### Calculated density of states near the Fermi level and maximum atomic spin moment for crystals of three elements

This entry records density of states near the Fermi level and maximum atomic spin moment of 15 crystals of three elements. The values were calculated with PBE, using GPAW.

```
crystal,structure,DOS within 0.2 eV of the Fermi level (states/eV per atom),max. spin moment of an atom (μB)
LaCrGe3,P6_3/mmc,0.38,1.5
Co3IrSi4,Pm,0.40,0.3
HfMoSe4,P4/mmm,0.44,1.7
Li3Zn3Cr2,P4mm,0.51,3.4
FePbO2,P4/mmm,0.57,2.9
Rb4VS4,P-43m,0.58,0.9
CoCu2Sn,P4/mmm,0.66,0.3
Cr2MoSn6,C222,0.74,2.8
RuBC,P-6m2,0.74,0.8
CrWN2,P-6m2,0.76,1.3
Mn3AsC,Pm-3m,0.84,1.0
MnCo2Pt,P4mm,1.16,3.1
MnFeNi2,P4mm,1.36,2.3
Ni2PdPt,Pmmm,1.51,0.8
AgPtRu4,P4/mmm,1.63,0.7
```

At the top of the range in density of states near the Fermi level stood AgPtRu4 with 1.63 states/eV per atom, and at the bottom LaCrGe3 with 0.38 states/eV per atom. Across these crystals, the maximum atomic spin moment showed no clear dependence on the density of states near the Fermi level. Of the crystals listed, 3 contain platinum. Their mean density of states near the Fermi level was 1.43 states/eV per atom, that of the others 0.67 states/eV per atom.